Values of longitudinal speed of sound, density and minimum optical phonon frequency are given for 8 crystals that contain silver. All were calculated with MACE-MPA-0 in MACE 0.3.16.

| crystal | structure | longitudinal speed of sound (km/s) | density (g/cm³) | min. optical phonon at Γ (cm⁻¹) |
|---|---|---|---|---|
| In3Ni2Ag | Cmmm | 3.965 | 8.121 | 55 |
| NaTaNbAgO6 | R3 | 4.387 | 6.022 | 76 |
| CoAgRu2 | Pmmm | 4.974 | 10.800 | 111 |
| Mn2In8CuAg | P422 | 3.209 | 7.723 | 41 |
| CoCuAgIr | P3m1 | 4.268 | 12.453 | 47 |
| ZnAgP2HO7 | P-1 | 4.062 | 4.000 | 34 |
| Al5Ag | P2/m | 5.234 | 4.048 | 70 |
| LiCdAgSiS4 | I-4 | 4.331 | 3.618 | 45 |

The longitudinal speed of sound is highest for Al5Ag (5.234 km/s) and lowest for Mn2In8CuAg (3.209 km/s). A higher longitudinal speed of sound mostly goes with a higher minimum optical phonon frequency in this set. An exception is LiCdAgSiS4: its longitudinal speed of sound is higher than that of In3Ni2Ag (4.331 km/s against 3.965 km/s), but its minimum optical phonon frequency is lower (45 cm⁻¹ against 55 cm⁻¹). NaTaNbAgO6 and LiCdAgSiS4 have nearly the same longitudinal speed of sound (4.387 km/s and 4.331 km/s), but their minimum optical phonon frequency differs clearly: 76 cm⁻¹ and 45 cm⁻¹.